### Films with (001) faces, calculated density of states near the Fermi level, surface energy and work function

Below are calculated values of the density of states near the Fermi level, surface energy and work function for 8 films with (001) faces. The method throughout was PBEsol, run in VASP.

```
crystal        crystal structure    film  DOS within 0.2 eV of the Fermi level (states/eV per atom)  surface energy (J/m²)  work function (eV)
WGe2(001)                 I4/mmm  12.3 Å                                                      0.701                   1.81                4.51
In(001)                   I4/mmm   6.8 Å                                                      0.546                   0.49                4.17
NbWSi4(001)             I4_1/amd   4.0 Å                                                      1.052                   2.46                4.43
Hf2Cu(001)                I4/mmm  22.0 Å                                                      1.108                   2.76                4.03
SiP2(001)                   Pa-3  11.4 Å                                                      0.104                   0.72                5.05
Hg(001)                   I4/mmm  13.3 Å                                                      0.246                   0.37                4.52
MnFe2Co2(001)               C2/m   8.9 Å                                                      1.124                   2.91                4.36
HfTa2Si6(001)               C222  19.9 Å                                                      0.388                   2.61                4.23
```

Surface energy runs from 0.37 J/m² for Hg(001) up to 2.91 J/m² for MnFe2Co2(001). Density of states near the Fermi level and surface energy broadly go together here: a higher density of states near the Fermi level usually comes with a higher surface energy. It does not hold for WGe2(001) against HfTa2Si6(001): density of states near the Fermi level 0.701 states/eV per atom against 0.388 states/eV per atom, but surface energy 1.81 J/m² against 2.61 J/m², so the surface energy of WGe2(001) is lower.